Calculated mean nearest-neighbour distance, refractive index and static permittivity for crystals of two elements

Below are 14 crystals of two elements, each with its mean nearest-neighbour distance, refractive index and static permittivity as calculated with r2SCAN+D3(BJ)-ATM in the unnamed code.

| crystal | mean nearest-neighbour distance (Å) | long-wavelength refractive index | static relative permittivity |
|---|---|---|---|
| NaF (rock salt) | 2.29 | 1.352 | 4.6 |
| ZnS (zinc blende) | 2.32 | 2.331 | 8.4 |
| KF (rock salt) | 2.65 | 1.395 | 5.3 |
| CaTe (rock salt) | 3.17 | 2.437 | 11.2 |
| SnS2 (P4_2/nmc) | 2.42 | 2.390 | 9.9 |
| NaBr (rock salt) | 2.95 | 1.658 | 5.8 |
| HfS2 (CdI2 type) | 2.54 | 2.719 | 25.2 |
| SnO2 (I-42d) | 1.94 | 1.675 | 5.4 |
| ZnSe (P4_2/mnm) | 2.42 | 2.454 | 8.8 |
| NaI (rock salt) | 3.20 | 1.792 | 6.6 |
| GeS2 (P4_2/nmc) | 2.24 | 2.352 | 8.4 |
| MgCl2 (R-3m) | 2.50 | 1.655 | 5.2 |
| AlS (P6_3mc) | 2.31 | 2.306 | 7.1 |
| NaCl (rock salt) | 2.78 | 1.561 | 5.3 |

The refractive index ranges from 1.352 for NaF up to 2.719 for HfS2. Crystals with a higher refractive index mostly have a higher static permittivity too. MgCl2 and KF go against this. MgCl2 has the higher refractive index, 1.655 to 1.395, while its static permittivity of 5.2 is lower than the 5.3 of KF. Split the table: 5 crystals contain sulfur. Their mean refractive index is 2.420, against 1.775 for the rest.